## Mean nearest-neighbour distance, band gap and density across crystals that contain indium

This table covers 12 crystals that contain indium and gives mean nearest-neighbour distance, band gap and density for each. The values come from SCAN+rVV10 calculations run in VASP.

| crystal | structure | mean nearest-neighbour distance (Å) | band gap (eV) | density (g/cm³) |
|---|---|---|---|---|
| In2Ge2O7 | C2/m | 1.814 | 2.63 | 5.700 |
| Al2GaInP4 | P3m1 | 2.380 | 1.52 | 3.504 |
| AlIn3P4 | P3m1 | 2.471 | 1.50 | 4.274 |
| GaInTe3 | Cmc2_1 | 2.676 | 0.64 | 5.872 |
| In2Bi2Te3S3 | Pm | 2.748 | 0.57 | 6.512 |
| AlIn3As4 | P3m1 | 2.559 | 0.39 | 5.232 |
| Ga3InAs4 | P-43m | 2.480 | 0.36 | 5.419 |
| InNiAuSn | P3m1 | 2.600 | 0.00 | 10.721 |
| In4Bi3As | P-43m | 2.759 | 0.00 | 6.926 |
| InN | zinc blende | 2.160 | 0.00 | 6.894 |
| In2BiP | P-4m2 | 2.665 | 0.00 | 6.321 |
| In3AuSb2Te2 | P-4m2 | 2.760 | 0.00 | 6.494 |

Crystals with a larger band gap tend to have a lower density. In2Ge2O7 and AlIn3P4 go against this. In2Ge2O7 has the larger band gap (2.63 eV against 1.50 eV) but the higher density (5.700 g/cm³ against 4.274 g/cm³).